Below are the minimum optical phonon frequency and Debye temperature of 7 crystals of three elements. None of these numbers are measured. They come from PET-OMat-S+D3(BJ) calculations done in UPET 0.3.1.

| crystal | structure | min. optical phonon at Γ (cm⁻¹) | elastic Debye temperature (K) |
|---|---|---|---|
| GaIn2Sb3 | I-4m2 | 35 | 198.84 |
| GaInSb2 | Pmc2_1 | 26 | 208.25 |
| Ba2PI | R-3m | 57 | 174.13 |
| Al4AsP3 | P-4m2 | 88 | 484.02 |
| Zn4TeSe3 | P-43m | 59 | 252.60 |
| Ga2AsP | P-4m2 | 82 | 362.81 |
| AlGa2As3 | Cm | 56 | 338.59 |

Of all the entries, Al4AsP3 comes out with the highest minimum optical phonon frequency (88 cm⁻¹) and GaInSb2 with the lowest (26 cm⁻¹). In most cases, a crystal whose Debye temperature is higher also has a minimum optical phonon frequency that is higher. An example that does not fit is GaInSb2 against Ba2PI: 208.25 K against 174.13 K in Debye temperature, but 26 cm⁻¹ against 57 cm⁻¹ in minimum optical phonon frequency, so the minimum optical phonon frequency of GaInSb2 is lower.